For 8 crystals that contain cobalt, the minimum optical phonon frequency, Debye temperature and bulk modulus were calculated with MACE-MPA-0, using MACE. The results are given in the following table.

```
crystal           min. optical phonon at Γ (cm⁻¹)  elastic Debye temperature (K)  bulk modulus (GPa)
TiTaNbCo9 (P4mm)                            96.94                         469.00                 216
Fe7Co (C2/m)                               117.00                         518.63                 214
CoPdPt (P3m1)                               72.87                         328.73                 207
Co5Si3Ge2 (P2/m)                            61.63                         348.92                 202
TiAlCoPt (Pmmm)                             71.45                         352.15                 186
Co2NiPtSi4 (Pm)                            100.42                         462.61                 182
HfAlCo2 (P4/mmm)                            91.84                         397.00                 175
Al3CoNi (Imm2)                              94.46                         463.88                 124
```

The minimum optical phonon frequency was highest for Fe7Co, at 117.00 cm⁻¹, and lowest for Co5Si3Ge2, at 61.63 cm⁻¹. The Debye temperature and the minimum optical phonon frequency tended to rise together: where the Debye temperature was higher, the minimum optical phonon frequency was usually higher as well. An exception to this tendency was TiTaNbCo9: its Debye temperature was higher than that of Co2NiPtSi4 (469.00 K against 462.61 K), yet its minimum optical phonon frequency was lower (96.94 cm⁻¹ against 100.42 cm⁻¹).